The table lists the electron affinity, ionisation energy and minimum direct gap of 7 films with (11-20) faces that contain germanium. All values were calculated with PBEsol in SIESTA. The geometries come from an earlier relaxation with PBE.

```
crystal            crystal structure              film  electron affinity (eV)  ionisation energy (eV)  minimum direct gap (eV)
Si2Ge(11-20)                    P3m1   3.9 Å, H-capped                     2.9                    5.01                      2.1
Ge(11-20)                        R-3  12.5 Å, H-capped                     4.0                    4.30                      0.5
SnGeSiC(11-20)                   R3m             3.8 Å                     4.0                    4.83                      0.9
AuGe2SbTe5(11-20)               P3m1             4.3 Å                     4.1                    4.34                      0.4
Si2GeSn(11-20)                   R3m   4.1 Å, H-capped                     3.0                    5.00                      2.0
SiGe3(11-20)                     R3m  10.0 Å, H-capped                     3.4                    4.35                      1.1
Ge2Sn(11-20)                    P3m1   8.6 Å, H-capped                     3.8                    4.45                      0.7
```

The minimum direct gap and the electron affinity tend to move in opposite directions. A larger minimum direct gap usually comes with a smaller electron affinity. Not every pair fits. For SnGeSiC(11-20) the minimum direct gap is 0.9 eV and the electron affinity is 4.0 eV. For Ge2Sn(11-20) they are 0.7 eV and 3.8 eV. The electron affinity of SnGeSiC(11-20) is larger, although its minimum direct gap is larger. Of all entries, Si2Ge(11-20) has the largest minimum direct gap: 2.1 eV. At the other end is AuGe2SbTe5(11-20), with 0.4 eV.